**How crystals that contain zirconium compare in maximum zone-centre phonon frequency without LO shift, density and mean nearest-neighbour distance**

For 12 crystals that contain zirconium, we calculate the maximum zone-centre phonon frequency without LO shift, density and mean nearest-neighbour distance with MACE-MPA-0, running the calculations in MACE, and collect the results in the table below. One column, the mean atomic mass, stands apart: the formula determines it, not the calculations.

```
crystal               max. phonon at Γ, no LO shift (cm⁻¹)  density (g/cm³)  mean atomic mass (u)  mean nearest-neighbour distance (Å)
Zr2HfS6 (Immm)                                       265.4            5.012                    61                                2.693
Zr2InCoAu (Cmmm)                                     223.8            9.573                   111                                2.690
ZrHf3N4 (Pmmm)                                       478.9           12.009                    85                                2.253
ZrHgB2O6 (R-3)                                      1142.0            5.733                    41                                1.566
ZrNbGe2O8 (P-4m2)                                    680.3            5.828                    38                                1.955
LiZr2BiO6 (P4/mmm)                                   773.6            5.708                    49                                2.239
ZrTiC2 (R-3m)                                        664.7            5.747                    41                                2.251
Ca3ZrSn2O9 (Cmmm)                                    800.9            4.745                    40                                2.143
Zr4NbN5 (R-3m)                                       473.5            7.319                    53                                2.281
Zr2HfNbN4 (P-6m2)                                    616.5            9.090                    64                                2.255
ZrCoP (half-Heusler)                                 272.2            6.529                    60                                2.464
Ba2ZrNbO6 (Fm-3m)                                    642.1            6.198                    55                                2.255
```

The table shows an opposing tendency: a higher maximum zone-centre phonon frequency without LO shift usually goes with a smaller mean nearest-neighbour distance. The trend does not hold for Ba2ZrNbO6 and ZrHf3N4. The maximum zone-centre phonon frequency without LO shift of Ba2ZrNbO6 (642.1 cm⁻¹) exceeds that of ZrHf3N4 (478.9 cm⁻¹), while the mean nearest-neighbour distance of Ba2ZrNbO6 (2.255 Å) is larger than the 2.253 Å of ZrHf3N4.